Notes on crystals of space group Fm-3m that contain tin: volume per atom and density of states near the Fermi level

We look at 6 crystals of space group Fm-3m that contain tin in this table. The volume per atom and density of states near the Fermi level were calculated with PBE, using CP2K 2026.2.

| crystal | volume per atom (Å³) | DOS within 0.2 eV of the Fermi level (states/eV per atom) |
|---|---|---|
| Zn6SnPbO2 | 17.02 | 0.35 |
| Si3Sn | 18.43 | 0.61 |
| Ni3Sn | 13.28 | 0.76 |
| Ti3Sn | 18.18 | 0.86 |
| Zr3Sn | 22.36 | 1.55 |
| Hf3Sn | 21.90 | 1.62 |

The volume per atom spans a range from 13.28 Å³ for Ni3Sn to 22.36 Å³ for Zr3Sn. Crystals with a larger volume per atom tend to have a higher density of states near the Fermi level as well.

Compare Zn6SnPbO2 with Ni3Sn. The volume per atom is 17.02 Å³ for Zn6SnPbO2 and 13.28 Å³ for Ni3Sn. By the tendency, you would expect the opposite of what we find: the density of states near the Fermi level of Zn6SnPbO2 is lower, 0.35 states/eV per atom against 0.76 states/eV per atom. Look at Ti3Sn 18.18 Å³, Zr3Sn 22.36 Å³, Hf3Sn 21.90 Å³. One element goes down the group, but the volume per atom does not change in one direction.